Each row of the table is one of 9 films that contain phosphorus. The ionisation energy, electron affinity and band gap are given for each. The calculations used PBEsol and were run in CP2K. Before these calculations, each structure was relaxed with r2SCAN.

```
crystal	crystal structure	film	ionisation energy (eV)	electron affinity (eV)	band gap (eV)
CaZn2P2(11-20)	P-3m1	4.0 Å	4.670	3.0	1.69
Al3Ga2Sb4P(11-20)	R3m	8.5 Å	4.902	4.2	0.73
Ga2In3As3P2(11-20)	R3m	6.2 Å	5.037	4.6	0.44
HgP4(010)	P2_1/c	15.6 Å	5.063	4.6	0.45
Ga3As2P(100)	I-4m2	6.0 Å	5.156	5.0	0.20
Ga3In2As4P(11-20)	R3m	4.1 Å	5.249	3.7	1.57
Al2PN(11-20)	R3m	5.2 Å	5.335	4.5	0.80
Al5As3P2(11-20)	R3m	5.9 Å	5.522	5.2	0.28
Al2GaAs2P(11-20)	P3m1	4.0 Å	5.581	3.7	1.92
```

- The band gap and the electron affinity tend to move in opposite directions in this table. A crystal with a larger band gap will most often have a smaller electron affinity. A few may break the pattern.
- Not every pair follows the trend. For Al2PN(11-20) the band gap is 0.80 eV and the electron affinity is 4.5 eV. For Al3Ga2Sb4P(11-20) they are 0.73 eV and 4.2 eV. So Al2PN(11-20) has the larger band gap, but its electron affinity is larger.
- Start with the extremes. Al2GaAs2P(11-20) has the largest band gap in the table, at 1.92 eV. Ga3As2P(100) has the smallest, at 0.20 eV.